Crystals that contain nickel: shear modulus, elastic constant C11, mean nearest-neighbour distance and elastic constant C33

For 13 crystals that contain nickel, shear modulus, elastic constant C11, mean nearest-neighbour distance and elastic constant C33 were calculated with SevenNet-l3i5 using SevenNet and are tabulated below.

| crystal | structure | shear modulus (GPa) | C11 (GPa) | mean nearest-neighbour distance (Å) | C33 (GPa) |
|---|---|---|---|---|---|
| CoNiCu | I4mm | 79 | 342.15 | 2.477 | 235.88 |
| LiNiBrO6 | P312 | 23 | 180.91 | 1.867 | 60.23 |
| CoNi3Ge8 | P4/mmm | 15 | 123.86 | 2.443 | 117.27 |
| AlCoNiRe | P4mm | 73 | 365.09 | 2.492 | 311.87 |
| Co2NiPt12 | I4/m | 76 | 340.32 | 2.721 | 310.15 |
| CoNiRu2Si8 | R3m | 24 | 173.90 | 2.354 | 248.83 |
| CoNi2Pt12 | I4/m | 70 | 336.99 | 2.725 | 310.78 |
| FeNi3Si4 | R3 | 40 | 249.63 | 2.359 | 271.24 |
| Co2NiCu | I4/mmm | 84 | 285.98 | 2.464 | 333.06 |
| Mg2GaNi3 | R-3m | 43 | 172.06 | 2.550 | 190.55 |
| AlNi4Si | P-6m2 | 41 | 283.44 | 2.343 | 294.48 |
| Ni3Cu3Se5S | P3m1 | 7 | 90.25 | 2.331 | 120.83 |
| Al3NiPtIr | P4mm | 27 | 202.54 | 2.573 | 195.43 |

At 84 GPa, the shear modulus of Co2NiCu is the highest shear modulus in the table. At 7 GPa, that of Ni3Cu3Se5S is the lowest shear modulus. A higher elastic constant C11 tends to go with a higher shear modulus, with some exceptions. AlCoNiRe is an exception: its elastic constant C11 is higher than that of Co2NiCu (365.09 GPa against 285.98 GPa), yet its shear modulus is lower (73 GPa against 84 GPa).